The table lists 9 films that contain copper. For each, it gives the work function, mean nearest-neighbour distance and surface energy. The values were calculated with PBEsol in Quantum ESPRESSO 7.5.

```
crystal,crystal structure,film,work function (eV),mean nearest-neighbour distance (Å),surface energy (J/m²)
AlNiCu(100),I4mm,7.3 Å,4.47,2.426,2.15
ZrAlCu2(110),Heusler,8.7 Å,4.39,2.629,1.93
TiCu(001),P4/nmm,17.5 Å,4.26,2.557,2.74
Ca2CuCl2O2(100),I4/mmm,9.6 Å,4.52,2.273,0.89
ZnAl4Cu(100),I422,6.1 Å,4.37,2.492,1.13
HfTiCu2Ge2(100),I4mm,5.5 Å,4.20,2.517,2.26
Cu3Pt(010),C2/m,6.8 Å,4.66,2.488,2.04
Al2CoCu(100),Pmn2_1,4.1 Å,4.63,2.385,1.62
CuS2(001),Pa-3,11.4 Å,5.15,2.149,0.30
```

Of all the crystals, CuS2(001) reached the largest work function: 5.15 eV. HfTiCu2Ge2(100) had the smallest work function: 4.20 eV. We saw a tendency in the table. Where the mean nearest-neighbour distance was larger, the work function was mostly smaller. The tendency failed for ZrAlCu2(110) and HfTiCu2Ge2(100). ZrAlCu2(110) had a larger mean nearest-neighbour distance (2.629 Å against 2.517 Å). But its work function of 4.39 eV was larger than the 4.20 eV of HfTiCu2Ge2(100).